## Crystals that contain arsenic: elastic constant C44, density and estimated Vickers hardness

We list 7 crystals that contain arsenic in the table below. Each row shows the elastic constant C44, density and estimated Vickers hardness of one crystal. These values were computed with PET-OMat-S+D3(BJ) in UPET.

<table>
<tr><th>crystal</th><th>C44 (GPa)</th><th>density (g/cm³)</th><th>estimated Vickers hardness (GPa)</th></tr>
<tr><td>Al4AsP3 (P-4m2)</td><td>58.1</td><td>2.7</td><td>6.7</td></tr>
<tr><td>Al5As2P3 (I-4m2)</td><td>57.6</td><td>3.0</td><td>6.6</td></tr>
<tr><td>Al2GaSbAs2 (P3m1)</td><td>31.3</td><td>4.4</td><td>5.2</td></tr>
<tr><td>InBAsP (R3m)</td><td>40.9</td><td>5.0</td><td>6.6</td></tr>
<tr><td>In2AsP (P3m1)</td><td>23.1</td><td>5.2</td><td>4.1</td></tr>
<tr><td>InAs (wurtzite)</td><td>21.0</td><td>5.5</td><td>3.7</td></tr>
<tr><td>In6As5N (P31m)</td><td>21.0</td><td>5.8</td><td>3.8</td></tr>
</table>

- In most cases, the crystal with the higher elastic constant C44 has the lower density.
- Compare InBAsP with Al2GaSbAs2. The elastic constant C44 is higher for InBAsP (40.9 GPa against 31.3 GPa). The density is higher for InBAsP (5.0 g/cm³ against 4.4 g/cm³). This runs against the tendency.
- Consider the 4 crystals that contain indium. Their density has a mean of 5.4 g/cm³. The other crystals have a mean density of 3.4 g/cm³.